We used UPET with PET-OMat-S to calculate the density and mean nearest-neighbour distance of 11 crystals of space group C2/m. The table shows the values. The mean atomic mass follows directly from the formula and was not calculated.

| crystal | density (g/cm³) | mean atomic mass (u) | mean nearest-neighbour distance (Å) |
|---|---|---|---|
| W3Mo2 | 15.4 | 149 | 2.748 |
| Ni7Pt | 11.0 | 76 | 2.497 |
| Co2PdPtO4 | 9.6 | 60 | 1.936 |
| Au2As2P | 8.6 | 115 | 2.389 |
| Nb3Mo2N5 | 8.4 | 54 | 2.146 |
| GaIn | 6.5 | 92 | 3.040 |
| BaScGa8 | 5.8 | 74 | 2.683 |
| Se | 5.5 | 79 | 2.645 |
| ZrSi2GeO8 | 5.0 | 29 | 1.842 |
| ZrV3O8 | 4.7 | 31 | 1.940 |
| CaMnO2 | 4.2 | 32 | 2.313 |

The largest mean nearest-neighbour distance in the table is that of GaIn, 3.040 Å. The smallest is that of ZrSi2GeO8, 1.842 Å. The mean atomic mass tends to be higher in crystals whose mean nearest-neighbour distance is larger. BaScGa8 and Au2As2P go against this tendency. The mean nearest-neighbour distance of BaScGa8 is larger (2.683 Å against 2.389 Å), yet its mean atomic mass is lower (74 u against 115 u).